Point defects in crystals that contain palladium: substitution energy and gap between filled and empty levels

Calculated values of the substitution energy and gap between filled and empty levels are reported here for 8 point defects in crystals that contain palladium. All calculations used PBEsol as implemented in the unnamed plane-wave code.

```
crystal     crystal structure                      defect  substitution energy (eV)  gap between filled and empty levels (eV)
PdS                    P4_2/m   N-doped, cell of 32 atoms                       3.2                                     0.000
CaPdBN                 P4/nmm  Ba-doped, cell of 64 atoms                       1.1                                     0.000
ThPdSn           half-Heusler  Zr-doped, cell of 24 atoms                       0.5                                     0.284
Zr2InPd2Sb              I-42d  Ir-doped, cell of 24 atoms                       0.2                                     0.000
LiZrAlPd                F-43m  Hf-doped, cell of 32 atoms                       0.1                                     0.866
BaLa2PdO5              P4/mbm  Fe-doped, cell of 36 atoms                      -0.2                                     0.221
Mg2Pd3O8               P6_3mc  Ir-doped, cell of 26 atoms                      -0.8                                     0.208
KPd2O3                   R-3m  Ba-doped, cell of 48 atoms                      -1.7                                     0.000
```

Within this set, the substitution energy shows no consistent dependence on the gap between filled and empty levels.

The defects considered are neutral. Their energies are given for exchange of atoms with the pure elements.